Data brief: minimum direct gap, elastic constant C44, bulk modulus and effective electron mass of crystals that contain copper

Using GFN1-xTB in tblite, the minimum direct gap, elastic constant C44, bulk modulus and effective electron mass were calculated for 14 crystals that contain copper, and the results are tabulated below.

| crystal | structure | minimum direct gap (eV) | C44 (GPa) | bulk modulus (GPa) | electron mass (mₑ) |
|---|---|---|---|---|---|
| CuCl | wurtzite | 1.79 | 10.56 | 59.3 | 0.4 |
| CuAg3I4 | R-3m | 1.63 | 23.78 | 62.5 | 0.3 |
| Cu5AuCl6 | R3 | 0.98 | 8.57 | 56.4 | 0.5 |
| CuAg3Br2Cl2 | R-3m | 1.22 | 19.51 | 63.6 | 0.6 |
| Cu4Br3Cl | Pm-3m | 1.77 | 18.57 | 70.7 | 0.2 |
| Cu2HgBr4 | I-42m | 2.49 | 9.66 | 15.2 | 0.4 |
| CuCl | zinc blende | 1.76 | 18.20 | 59.7 | 0.4 |
| CuAg3Cl4 | R-3m | 0.79 | 23.95 | 66.7 | 0.6 |
| CuAg3Br4 | R-3m | 1.29 | 17.95 | 57.9 | 0.5 |
| CuAgCl2 | R3m | 1.70 | 6.10 | 48.5 | 0.7 |
| CuBr | zinc blende | 2.18 | 16.91 | 51.1 | 0.3 |
| CuI | zinc blende | 2.68 | 24.23 | 53.2 | 0.2 |
| Cu2HgI4 | I-42m | 2.87 | 14.66 | 18.6 | 0.2 |
| Cu5Cl4F | I4/mmm | 0.71 | 1.85 | 70.9 | 0.4 |

As a tendency, a higher bulk modulus goes with a smaller minimum direct gap. Cu4Br3Cl and Cu5AuCl6 run against this: Cu4Br3Cl has the higher bulk modulus (70.7 GPa against 56.4 GPa), yet its minimum direct gap is larger, 1.77 eV against 0.98 eV. With bulk modulus values of 70.7 GPa and 70.9 GPa, Cu4Br3Cl and Cu5Cl4F are nearly matched, while their minimum direct gap values of 1.77 eV and 0.71 eV are not.